We calculated the lattice parameter a, elastic constant C11, transverse speed of sound and elastic constant C33 of 13 crystals of space group P6_3/mmc that contain carbon with PBEsol in VASP. The table gives the values.

| crystal | a (Å) | C11 (GPa) | transverse speed of sound (km/s) | C33 (GPa) |
|---|---|---|---|---|
| Ti2RuC | 2.96 | 379.76 | 3.323 | 416.7 |
| Hf2RuC | 3.17 | 345.71 | 2.691 | 392.7 |
| LaAl3C3 | 3.47 | 292.59 | 5.098 | 320.8 |
| ScAl3C3 | 3.34 | 378.19 | 6.513 | 314.0 |
| Hf2GaC | 3.25 | 312.47 | 3.067 | 268.1 |
| LuAl3C3 | 3.38 | 375.09 | 5.031 | 326.9 |
| Zr2GaC | 3.30 | 279.25 | 3.751 | 235.7 |
| V2SnC | 3.08 | 232.53 | 3.350 | 271.2 |
| LiGaC | 3.38 | 281.26 | 3.426 | 58.4 |
| Nb2RuC | 3.04 | 391.97 | 3.080 | 470.9 |
| Nb2AsC | 3.30 | 359.46 | 4.052 | 361.9 |
| Zr2HfC | 3.25 | 270.46 | 2.985 | 212.3 |
| LiAlC | 3.38 | 276.58 | 4.866 | 40.1 |

The elastic constant C11 ranged from 232.53 GPa for V2SnC to 391.97 GPa for Nb2RuC, so these two crystals had the lowest and the highest elastic constant C11 in the set. The elastic constant C33 and the elastic constant C11 mostly rose together: crystals with a higher elastic constant C33 generally showed a higher elastic constant C11. Comparing V2SnC with LiGaC went against the tendency: the elastic constant C33 of V2SnC was higher (271.2 GPa against 58.4 GPa), yet its elastic constant C11 was lower (232.53 GPa against 281.26 GPa). A further deviation appeared when Hf2RuC was compared with ScAl3C3. The elastic constant C11 of Hf2RuC came out lower (345.71 GPa against 378.19 GPa), although Hf2RuC had the higher elastic constant C33 (392.7 GPa against 314.0 GPa). For Hf2GaC and V2SnC, the elastic constant C33 was almost the same (268.1 GPa and 271.2 GPa), while the elastic constant C11 was clearly different (312.47 GPa and 232.53 GPa).